This table holds the substitution energy, change in volume per atom and distance to the site's neighbours of 8 antimony-doped crystals that contain selenium. The numbers come from MACE-MPA-0+D3(BJ) calculations run in MACE.

| crystal | crystal structure | defect | substitution energy (eV) | change in volume (%) | mean distance to neighbours (Å) |
|---|---|---|---|---|---|
| Ga4Te3Se | P-3m1 | Sb-doped, cell of 48 atoms | 0.849 | 0.1 | 2.61 |
| WMoSe2S2 | Pm | Sb-doped, cell of 24 atoms | 1.501 | -0.3 | 2.74 |
| Al8Se7S | Pm | Sb-doped, cell of 32 atoms | 2.333 | 1.1 | 2.61 |
| W2SeS3 | P-3m1 | Sb-doped, cell of 36 atoms | 1.588 | 0.2 | 2.77 |
| Sn4Se7S | P3m1 | Sb-doped, cell of 36 atoms | 1.159 | -1.1 | 2.98 |
| MgZnSeS | P3m1 | Sb-doped, cell of 36 atoms | 2.618 | 1.1 | 2.61 |
| Hf3Se2S4 | P-3m1 | Sb-doped, cell of 36 atoms | 2.307 | 0.2 | 2.93 |
| TiSn3Se8 | P-3m1 | Sb-doped, cell of 36 atoms | 0.618 | 0.0 | 2.71 |

Sb-doped Al8Se7S and Sb-doped Hf3Se2S4 have almost the same substitution energy, 2.333 eV and 2.307 eV. Their change in volume per atom differs clearly: 1.1 % for Sb-doped Al8Se7S, 0.2 % for Sb-doped Hf3Se2S4. Compare the substitution energy and change in volume per atom columns. Mostly, where the substitution energy is higher, the change in volume per atom is larger too. Compare Sb-doped WMoSe2S2 (substitution energy 1.501 eV, change in volume per atom -0.3 %) with Sb-doped Ga4Te3Se (substitution energy 0.849 eV, change in volume per atom 0.1 %). Sb-doped WMoSe2S2 has the higher substitution energy, yet the smaller change in volume per atom.